Calculated mean nearest-neighbour distance and surface energy for films that contain zirconium

This table lists the mean nearest-neighbour distance and surface energy of 14 films that contain zirconium. The values were calculated with SevenNet-l3i5 in SevenNet 0.13.0.

| crystal | crystal structure | film | mean nearest-neighbour distance (Å) | surface energy (J/m²) |
|---|---|---|---|---|
| ZrSiC2(11-20) | R3m | 6.6 Å | 1.9310 | 1.03 |
| ScZrTaO6(100) | P4_2nm | 9.6 Å | 1.9766 | 1.04 |
| MgZr2O5(001) | Cmcm | 10.4 Å | 1.9954 | 1.36 |
| ZrO2(001) | P2_1/c | 7.8 Å | 2.0195 | 1.12 |
| ZrHfO4(010) | Pmmn | 7.1 Å | 2.0334 | 0.89 |
| ZrWC(11-20) | P3m1 | 7.8 Å | 2.1195 | 2.82 |
| ZrHfN(100) | Pmn2_1 | 8.2 Å | 2.1578 | 1.32 |
| ZrHf2CN2(10-10) | P-3m1 | 8.4 Å | 2.1609 | 2.55 |
| ZrNbC2(11-20) | R-3m | 4.9 Å | 2.2082 | 2.94 |
| ZrNiSi2(100) | Pmn2_1 | 9.7 Å | 2.4373 | 1.33 |
| ZrTiSi4(010) | Amm2 | 5.4 Å | 2.5387 | 1.98 |
| Zr3Te2S(10-10) | R32 | 9.2 Å | 2.7343 | 0.67 |
| ZrRu(110) | CsCl type | 13.7 Å | 2.7868 | 1.84 |
| ZrTe(11-20) | NiAs type | 7.5 Å | 2.8786 | 0.81 |

In this table, the mean nearest-neighbour distance and the surface energy are not clearly related. The mean surface energy differs between two groups. It is 2.33 J/m² for the 4 crystals that contain carbon. It is 1.24 J/m² for the others. ZrHfN(100) and ZrHf2CN2(10-10) have nearly the same mean nearest-neighbour distance, 2.1578 Å and 2.1609 Å. Their surface energy, however, is clearly different: 1.32 J/m² against 2.55 J/m².